For 11 crystals of four elements, the mean nearest-neighbour distance, density and formation energy given below were calculated with LDA in VASP.

| crystal | structure | mean nearest-neighbour distance (Å) | density (g/cm³) | formation energy (eV/atom) |
|---|---|---|---|---|
| Ca4SiI3Br | P-43m | 2.965 | 3.17 | −1.219 |
| NbWSi2Ge2 | Amm2 | 2.654 | 9.11 | −0.327 |
| ZnPbTeSe | P3m1 | 2.632 | 6.54 | −0.289 |
| Al2Ga3As4P | Cm | 2.399 | 4.53 | −0.393 |
| K2Zn3TeN2 | P6/mmm | 2.288 | 3.71 | −0.279 |
| Be2Cd2SeS3 | Pmm2 | 2.275 | 4.52 | −0.782 |
| Ta2Nb2AsN3 | C2 | 2.248 | 11.28 | −0.939 |
| Mg2TiSn3O10 | Cm | 1.966 | 5.15 | −2.533 |
| HfAl2PbO6 | R32 | 1.950 | 8.83 | −2.998 |
| ScAlMgO4 | Imma | 1.946 | 3.65 | −3.499 |
| Zn4CdGeO6 | R3 | 1.936 | 6.13 | −1.576 |

No consistent trend links the formation energy to the density here. Although the density is almost equal for the two crystals (3.71 g/cm³ for K2Zn3TeN2, 3.65 g/cm³ for ScAlMgO4), they differ clearly in formation energy (−0.279 eV/atom against −3.499 eV/atom). No crystal in the table exceeds Ta2Nb2AsN3 in density, at 11.28 g/cm³, and none falls below Ca4SiI3Br, at 3.17 g/cm³.